This table holds calculated values of ionisation energy and electron affinity for 8 films that contain mercury. The calculations used PBEsol and were run in VASP.

```
crystal          crystal structure                     film  ionisation energy (eV)  electron affinity (eV)
CaHgF4(010)                   Cmmm                   11.1 Å                   7.067                   5.227
Cd3HgGe4N8(010)                  –  14 Å, Hg at the surface                   5.920                   4.937
Hg2SeS(11-20)                 P3m1                    6.4 Å                   5.669                   4.474
Hg2TeSe(11-20)                P3m1                    4.5 Å                   5.280                   3.774
CdHg2Te2Se(010)                  –  14 Å, Se at the surface                   5.200                   4.838
Hg5TeSe4(100)                I-4m2                    4.4 Å                   5.164                   4.182
Ga2HgSe2(010)                    –   9 Å, Se at the surface                   5.003                   4.176
LiHgTe(100)                   Pnma                    7.8 Å                   4.790                   3.997
```

At the top of the ionisation energy range stands CaHgF4(010) with 7.067 eV. At the bottom stands LiHgTe(100) with 4.790 eV. As the ionisation energy grows, the electron affinity tends to grow with it, though not in every case. Compare Hg2TeSe(11-20) and Hg5TeSe4(100): the ionisation energy is 5.280 eV for Hg2TeSe(11-20) and 5.164 eV for Hg5TeSe4(100), while the electron affinity is 3.774 eV and 4.182 eV. Against the tendency, the electron affinity of Hg2TeSe(11-20) is smaller.